## Transverse speed of sound, formation energy, band gap and longitudinal speed of sound of crystals that contain gallium

All entries are calculated values: the transverse speed of sound, formation energy, band gap and longitudinal speed of sound of 19 crystals that contain gallium, computed with r2SCAN using VASP 6.6.1.

```
crystal,transverse speed of sound (km/s),formation energy (eV/atom),band gap (eV),longitudinal speed of sound (km/s)
GaInSb2 (P-4m2),2.2,-0.2167,0.0,3.833
GaBP2 (R3m),4.8,-0.2295,0.7,7.783
AlGa2InSb4 (Cm),2.4,-0.2296,0.5,4.208
Ga3P2N (P3m1),3.6,-0.3330,0.0,6.291
Ga2GeSe (I-42d),2.7,-0.3512,0.8,4.603
Al3GaBiAs3 (R3m),2.8,-0.3721,0.0,4.824
Ga4SbP3 (Amm2),3.3,-0.3755,0.4,5.542
Al3GaSb2As2 (Cmm2),3.0,-0.3778,0.8,5.147
GaAgHg2S4 (I-42m),1.7,-0.4138,0.5,3.726
Ga2Pd (antifluorite),1.4,-0.4409,0.0,4.113
GaP (zinc blende),3.7,-0.5217,1.9,6.338
Ga2CuAgSe4 (I-4),2.1,-0.5485,0.6,4.144
GaInAg2S4 (I-42m),2.0,-0.5905,0.9,4.311
AlGaAg2S4 (I-42m),2.3,-0.7450,1.5,4.815
Y3GaP4 (Pm-3m),3.3,-1.2788,0.0,5.863
GaInCu2O4 (P-3m1),2.7,-1.3897,0.8,5.831
Sc2GaN3 (I4/mmm),5.3,-1.4887,0.8,8.892
GdGaO3 (cubic perovskite),3.8,-2.7834,2.8,6.672
MgAlGaO4 (Imma),4.7,-2.8572,4.8,8.548
```

Longitudinal speed of sound and transverse speed of sound are positively correlated in this set: crystals whose longitudinal speed of sound is higher mostly have a higher transverse speed of sound. Compared with GaInSb2, GaInAg2S4 combines a higher longitudinal speed of sound (4.311 km/s versus 3.833 km/s) with a lower transverse speed of sound (2.0 km/s versus 2.2 km/s), contrary to the tendency stated above.

The longitudinal speed of sound ranges from 3.726 km/s for GaAgHg2S4 to 8.892 km/s for Sc2GaN3. For the crystals that contain oxygen, 3 in number, the longitudinal speed of sound averages 7.017 km/s. The others average 5.277 km/s.